### Survey of formation energy, volume per atom and density in crystals of two elements

For 9 crystals of two elements, the formation energy, volume per atom and density were calculated with optB86b-vdW in VASP. The results follow. Mean atomic mass is determined by the formula and was not calculated.

```
crystal             formation energy (eV/atom)  volume per atom (Å³)  density (g/cm³)  mean atomic mass (u)
ZrC (rock salt)                        -0.9933                12.944             6.62                    52
ZrTe (zinc blende)                     -0.0201                33.896             5.36                   109
NiSn (NiAs type)                       -0.2857                17.161             8.58                    89
InS (I4/mcm)                           -0.5559                24.938             4.89                    73
ZrTe (rock salt)                       -0.5257                24.958             7.28                   109
AlGa (Cmmm)                             0.0582                17.617             4.56                    48
TiAl (WC type)                         -0.2560                16.427             3.78                    37
Al2Pt (I4/mcm)                         -0.6915                16.261             8.48                    83
W3Mo2 (R-3m)                           -0.0044                15.724            15.70                   149
```

Crystals with a higher mean atomic mass tend to have a higher density as well. Compare ZrTe (zinc blende) and Al2Pt. The mean atomic mass is higher for ZrTe (zinc blende) (109 u) than for Al2Pt (83 u), while the density is lower for ZrTe (zinc blende) (5.36 g/cm³) than for Al2Pt (8.48 g/cm³). Density is the mean atomic mass over the volume per atom. The atoms of ZrTe (zinc blende) are heavier, but its volume per atom, 33.896 Å³, exceeds that of Al2Pt, 16.261 Å³, by enough to make ZrTe (zinc blende) the less dense crystal. W3Mo2 shows the highest density of the set, 15.70 g/cm³, and TiAl the lowest, 3.78 g/cm³.